Calculated bulk modulus and formation energy of crystals that contain indium

We calculated the bulk modulus and formation energy of 7 crystals that contain indium with LDA, using SIESTA 5.4.2, and collected the results in the table.

| crystal | bulk modulus (GPa) | formation energy (eV/atom) |
|---|---|---|
| In2AsP (P4/mmm) | 78.2 | -0.05 |
| GaIn3Te2Se2 (Cm) | 27.2 | -0.38 |
| GaInBiAs (R3m) | 51.7 | -0.09 |
| In4PN3 (P-43m) | 111.9 | -0.17 |
| In2BiSb (P-4m2) | 43.1 | -0.02 |
| YInN2 (P4/mmm) | 172.9 | -1.23 |
| In4Se3S (P3m1) | 34.4 | -0.54 |

Start with the extremes: the formation energy is highest for In2BiSb, at -0.02 eV/atom, and lowest for YInN2, at -1.23 eV/atom. Compare the bulk modulus and formation energy columns: no clear pattern links them.